# Computed values for point defects in crystals that contain antimony: change in volume per atom and distance to the site's neighbours

For 15 point defects in crystals that contain antimony I ran r2SCAN calculations in the unnamed plane-wave code. The table shows the resulting change in volume per atom and distance to the site's neighbours.

```
crystal	crystal structure	defect	change in volume (%)	mean distance to neighbours (Å)
GaInSb2	R3m	25% Te	4.638	2.95
InSb	zinc blende	Na-doped, cell of 32 atoms	0.329	2.91
ZnHgSn2Sb4	I-4	12.5% Tl	0.694	2.90
Al3Ga2Sb5	C2	Sn-doped, cell of 30 atoms	2.420	2.85
Cd2Sn2Sb3P	C2	Pb-doped, cell of 32 atoms	0.727	2.84
La2Zn2SbAsO2	P4mm	25% Ga	1.377	2.83
In6SbAsP4	C222	Pb-doped, cell of 24 atoms	1.852	2.79
Zn2Sn2Sb3As	C2	In-doped, cell of 32 atoms	-0.319	2.77
Al3Ga4Sb7	R3m	Ge-doped, cell of 42 atoms	0.776	2.71
Ga4CdSb4Se	R3m	Sn-doped, cell of 30 atoms	0.019	2.62
AlGa2SbAs2	P3m1	25% Zn	-1.019	2.58
KSbO3	R-3	Ca-doped, cell of 40 atoms	-0.989	2.58
Ga3Sb2As	Cmc2_1	8.33% Si	0.260	2.57
Al4SbAs3	P-42m	3.12% Si, +1.5% biaxial strain in the (001) plane	-0.209	2.49
Ga2InSbAs2	Imm2	Si-doped, −1% biaxial strain in the (001) plane, cell of 30 atoms	0.191	2.46
```

Of all the entries, GaInSb2 with 25% Te comes out with the largest change in volume per atom (4.638 %), while the smallest change in volume per atom belongs to AlGa2SbAs2 with 25% Zn (-1.019 %). I see a tendency for a larger change in volume per atom to come with a larger distance to the site's neighbours, with a few entries that don't follow it. One case that doesn't fit is Pb-doped In6SbAsP4 compared with Na-doped InSb. The change in volume per atom of Pb-doped In6SbAsP4 is 1.852 % and that of Na-doped InSb is 0.329 %, but the distance to the site's neighbours of Pb-doped In6SbAsP4 (2.79 Å) is smaller than the 2.91 Å of Na-doped InSb. Ga3Sb2As with 8.33% Si and In-doped Zn2Sn2Sb3As break the trend as well. Ga3Sb2As with 8.33% Si has the larger change in volume per atom of the two (0.260 % vs. -0.319 %), but its distance to the site's neighbours of 2.57 Å is smaller than the 2.77 Å I get for In-doped Zn2Sn2Sb3As. The 4 crystals that contain indium have a mean change in volume per atom of 1.752 %, the others one of 0.340 %.